**Mean nearest-neighbour distances, computed for crystals of space group Amm2**

The following table gives mean nearest-neighbour distances for 8 crystals of space group Amm2, as calculated by the unnamed code at the PBEsol level. Mean atomic masses are obtained from the formulas and are independent of the calculations.

<table>
<tr><th>crystal</th><th>mean atomic mass (u)</th><th>mean nearest-neighbour distance (Å)</th></tr>
<tr><td>ScZrAgHg5</td><td>155.88</td><td>2.96</td></tr>
<tr><td>Au2PbSbP</td><td>150.77</td><td>2.49</td></tr>
<tr><td>Sr2Mg5Pt5</td><td>106.01</td><td>2.72</td></tr>
<tr><td>Ta3CN2</td><td>97.15</td><td>2.08</td></tr>
<tr><td>K2TaBiO6</td><td>56.41</td><td>2.15</td></tr>
<tr><td>SrZrO3</td><td>45.37</td><td>2.14</td></tr>
<tr><td>ZrHfTi2O8</td><td>41.12</td><td>1.98</td></tr>
<tr><td>Li12Bi4SO11</td><td>40.26</td><td>1.94</td></tr>
</table>

Mean nearest-neighbour distance: maximum 2.96 Å for ScZrAgHg5, minimum 1.94 Å for Li12Bi4SO11. A higher mean atomic mass mostly goes with a larger mean nearest-neighbour distance. One exception: mean atomic mass is 150.77 u for Au2PbSbP and 106.01 u for Sr2Mg5Pt5, while mean nearest-neighbour distance is 2.49 Å for Au2PbSbP and 2.72 Å for Sr2Mg5Pt5, so the mean nearest-neighbour distance of Au2PbSbP is smaller despite its higher mean atomic mass.